# Crystals that contain caesium: density and minimum direct gap

This table covers 21 crystals that contain caesium and gives density and minimum direct gap for each. The values come from PBEsol calculations run in VASP 6.6.1.

```
crystal             structure  density (g/cm³)  minimum direct gap (eV)
Cs2LiVS4                 Fddd            3.156                    1.573
CsLiH2O2                   Pm            3.178                    3.008
Cs2NaCl3                P-3m1            3.231                    4.635
CsRbYTlCl6              F-43m            3.425                    3.872
Cs2LiGaCl6             P4/mmm            3.540                    1.009
Cs2S3                  Cmc2_1            3.630                    1.389
Cs3LuBr3Cl3               R3m            3.675                    4.348
CsAsBr4                  Cmmm            3.693                    1.659
CsCuSe2                  Cmcm            3.859                    0.789
Cs2YInBr6               Fm-3m            3.948                    2.610
Cs3RbCl4                Im-3m            3.960                    4.957
Cs2GaAgCl6              Fm-3m            4.181                    0.725
Cs2S                     Pnma            4.258                    2.251
CsPbCl3                  Amm2            4.310                    2.070
CsKPb2Br6              P4/mmm            4.373                    1.448
Cs2S                 P6_3/mmc            4.532                    2.322
CsCuO                    Cmcm            4.621                    1.117
Cs2TeI3Br3                R3m            4.668                    1.779
CsMgF3       cubic perovskite            4.893                    6.879
Cs2HfI6                 Fm-3m            5.239                    2.038
Cs2PbO3                Cmc2_1            6.505                    1.577
```

Minimum direct gap and density show no clear relation in this table. Compare Cs2LiVS4 (minimum direct gap 1.573 eV, density 3.156 g/cm³) with Cs2PbO3 (minimum direct gap 1.577 eV, density 6.505 g/cm³). The minimum direct gap is nearly equal, the density is not.